We used the unnamed code with PBE to calculate the surface energy, work function and mean nearest-neighbour distance of 13 films with (100) faces, and the table summarizes what came out.

```
crystal           crystal structure    film  surface energy (J/m²)  work function (eV)  mean nearest-neighbour distance (Å)
Ba2PdO3(100)                   Immm   7.7 Å                  0.822               1.984                                2.190
CsRb4Ca2As3(100)             I4/mmm  10.9 Å                  0.204               2.064                                3.323
Ca3Al2GaSb(100)                Imm2   8.6 Å                  0.708               3.541                                2.849
Ti2SeS(100)                    Imm2   5.0 Å                  1.167               3.916                                2.474
Nb2CN(100)                     Imm2   6.0 Å                  2.642               3.942                                2.115
GdPd2P2(100)                 I4/mmm   6.2 Å                  1.155               4.037                                2.468
ZnNiSn8(100)                   C222   9.7 Å                  0.502               4.236                                2.672
InSb(100)                     I-4m2   9.0 Å                  0.323               4.438                                3.037
VNi3(100)                    I4/mmm   5.3 Å                  2.690               4.643                                2.440
Cu5Pt(100)                     C2/m  12.9 Å                  1.316               4.891                                2.589
La2NiS4(100)                 I4/mmm  11.7 Å                  0.426               5.067                                2.542
Cu3Se2(100)                 P-42_1m  12.8 Å                  0.884               5.444                                2.381
IrO2(100)                  P4_2/mnm   4.5 Å                  1.787               5.985                                1.958
```

- The mean nearest-neighbour distance tends to run against the surface energy, being smaller for most crystals whose surface energy is higher.
- A counterexample is Cu5Pt(100), whose surface energy (1.316 J/m²) is higher than that of Ba2PdO3(100) (0.822 J/m²) but whose mean nearest-neighbour distance (2.589 Å) is larger than the value for Ba2PdO3(100) (2.190 Å).
- A further case is Ca3Al2GaSb(100) compared with La2NiS4(100): the surface energy of Ca3Al2GaSb(100) is higher (0.708 J/m² against 0.426 J/m²), and still its mean nearest-neighbour distance of 2.849 Å is larger than the 2.542 Å found for La2NiS4(100).